Here are 8 crystals that contain titanium. For each one the table gives the mean nearest-neighbour distance, density and formation energy. These are calculated values, from MACE-MPA-0 runs in MACE.

| crystal | structure | mean nearest-neighbour distance (Å) | density (g/cm³) | formation energy (eV/atom) |
|---|---|---|---|---|
| ZrTi | C2/m | 2.961 | 5.691 | 0.0503 |
| TiZnNiCu | P4mm | 2.542 | 7.275 | -0.2112 |
| Zr2TiSe6 | Immm | 2.725 | 5.739 | -0.9438 |
| Ti3O | P312 | 2.117 | 4.889 | -1.4607 |
| Na8Ti3SnO12 | C2 | 2.106 | 3.767 | -2.3575 |
| BaTiSnPbO6 | Pm | 2.108 | 7.266 | -2.3871 |
| Zr2TiGeO8 | Cmm2 | 1.973 | 5.092 | -2.9274 |
| Zr3TiO8 | Pmm2 | 2.008 | 5.399 | -3.3590 |

The highest formation energy belongs to ZrTi, with 0.0503 eV/atom. The lowest formation energy belongs to Zr3TiO8, with -3.3590 eV/atom. Crystals with a higher formation energy tend to have a larger mean nearest-neighbour distance as well. The rule is not strict.

Compare TiZnNiCu and Zr2TiSe6. TiZnNiCu has the higher formation energy, -0.2112 eV/atom against -0.9438 eV/atom. But its mean nearest-neighbour distance, 2.542 Å, is smaller than the 2.725 Å of Zr2TiSe6. Take the averages. The 5 crystals that contain oxygen come to -2.4983 eV/atom in formation energy, and the rest to -0.3682 eV/atom.